**Table of distance to the site's neighbours, change in volume per atom and substitution energy for arsenic-doped crystals that contain germanium**

The table below lists the distance to the site's neighbours, change in volume per atom and substitution energy of 15 arsenic-doped crystals that contain germanium, all calculated with PBEsol in VASP.

| crystal | crystal structure | defect | mean distance to neighbours (Å) | change in volume (%) | substitution energy (eV) |
|---|---|---|---|---|---|
| La3CuGeSe7 | P6_3 | As-doped, cell of 24 atoms | 2.3257 | −0.35 | 2.0 |
| Si9Ge | R3m | As-doped, cell of 40 atoms | 2.4326 | 0.01 | 0.3 |
| Pd6SiGe2 | P-6 | As-doped, cell of 27 atoms | 2.5323 | 0.06 | 0.4 |
| Si3Ge | R3 | As-doped, cell of 24 atoms | 2.4458 | 0.11 | 0.5 |
| Si4Ge5Sn | Imm2 | As-doped, cell of 30 atoms | 2.4523 | 0.12 | 0.6 |
| Si7Ge | P-42m | As-doped, −2.25% biaxial strain in the (001) plane, cell of 32 atoms | 2.4051 | 0.14 | 0.2 |
| Co4Si3Ge | R3 | As-doped, cell of 32 atoms | 2.5593 | 0.14 | 0.4 |
| PtGe2 | Pnnm | As-doped, cell of 24 atoms | 2.5165 | 0.16 | −0.1 |
| Ru4Si3Ge | R3 | As-doped, cell of 32 atoms | 2.7433 | 0.26 | 0.5 |
| RuGe | P2_13 | As-doped, cell of 32 atoms | 2.7938 | 0.30 | 0.4 |
| YAl2Ge2 | P-3m1 | As-doped, cell of 30 atoms | 2.5668 | 0.31 | −0.1 |
| Si5GeSn2 | Cmm2 | As-doped, cell of 32 atoms | 2.5648 | 0.51 | 0.3 |
| Hf3Rh3Si2Ge | P-6 | As-doped, cell of 27 atoms | 2.6202 | 0.62 | 0.6 |
| Si3GeC2 | I-4m2 | As-doped, cell of 30 atoms | 2.3224 | 0.75 | 0.2 |
| GeSiC2 | P-4m2 | As-doped, cell of 32 atoms | 2.2440 | 4.57 | 3.0 |

The largest change in volume per atom belongs to As-doped GeSiC2 (4.57 %). The smallest change in volume per atom belongs to As-doped La3CuGeSe7 (−0.35 %). For these crystals, the distance to the site's neighbours and the change in volume per atom seem to vary independently of each other. Each defect is neutral, and its energy is computed for atoms exchanged with the pure elements.